## Results for crystals that contain aluminium: band gap and effective hole mass

Here we summarize optB88-vdW calculations in VASP 6.6.1 of the band gap and effective hole mass for 8 crystals that contain aluminium. We took the structures as relaxed with PBE and did not relax them again.

| crystal | band gap (eV) | hole mass (mₑ) |
|---|---|---|
| ScAl2GaN4 (Pm) | 2.90 | 3.0 |
| Al3Ga2BN6 (P3m1) | 2.89 | 0.7 |
| Sc2AlGaN4 (Pm) | 2.70 | 1.7 |
| Sc2Al3BN6 (P3m1) | 2.27 | 1.4 |
| Al3AsP2 (I-4m2) | 1.61 | 0.3 |
| Al5AsP4 (Imm2) | 1.54 | 0.5 |
| Y2Sc2AlInN6 (C2) | 1.15 | 0.5 |
| Al7Sb3As4 (R3m) | 0.49 | 0.2 |

Of all the crystals listed, ScAl2GaN4 has the largest effective hole mass (3.0 mₑ) and Al7Sb3As4 the smallest (0.2 mₑ). The band gap and the effective hole mass tend to move in the same direction here, so crystals with a larger band gap generally have a larger effective hole mass. Compare Al3AsP2 and Y2Sc2AlInN6. The band gap is larger for Al3AsP2 (1.61 eV against 1.15 eV), but the effective hole mass of Al3AsP2 is smaller (0.3 mₑ against 0.5 mₑ), contrary to the trend. The crystals ScAl2GaN4 and Al3Ga2BN6 have nearly the same band gap, 2.90 eV and 2.89 eV, but clearly different values of effective hole mass, 3.0 mₑ and 0.7 mₑ. Crystals that contain scandium, 4 in this table, average 1.6 mₑ in effective hole mass, while the others average 0.4 mₑ.